**Computed density of states near the Fermi level and Fermi velocity: crystals of space group R-3m**

In the table, 8 crystals of space group R-3m are given with their density of states near the Fermi level and Fermi velocity, which were obtained from LDA calculations in VASP 6.6.1. The crystal structures had been relaxed with r2SCAN before these calculations. The mean atomic mass is derived from the formula of each crystal rather than calculated.

| crystal | DOS within 0.2 eV of the Fermi level (states/eV per atom) | mean Fermi velocity (×10⁵ m/s) | mean atomic mass (u) |
|---|---|---|---|
| RuMoN2 | 0.706 | 4.657 | 56.26 |
| TiMoC2 | 0.342 | 5.153 | 41.96 |
| LiMoC2 | 0.363 | 4.368 | 31.73 |
| Mo2SiC | 0.768 | 3.932 | 58.00 |
| Ba2N | 0.671 | 2.735 | 96.22 |
| TiMoN2 | 0.562 | 5.233 | 42.96 |
| Pt | 1.857 | 3.492 | 195.08 |
| Ti2CN | 0.339 | 5.857 | 30.44 |

In general, the mean atomic mass is higher where the density of states near the Fermi level is higher. This does not hold for every pair. RuMoN2 has a higher density of states near the Fermi level than Ba2N (0.706 states/eV per atom against 0.671 states/eV per atom), but a lower mean atomic mass (56.26 u against 96.22 u). The highest density of states near the Fermi level in the table is found for Pt (1.857 states/eV per atom), the lowest for Ti2CN (0.339 states/eV per atom). The mean density of states near the Fermi level is 0.453 states/eV per atom for the 4 crystals that contain carbon and 0.949 states/eV per atom for all others.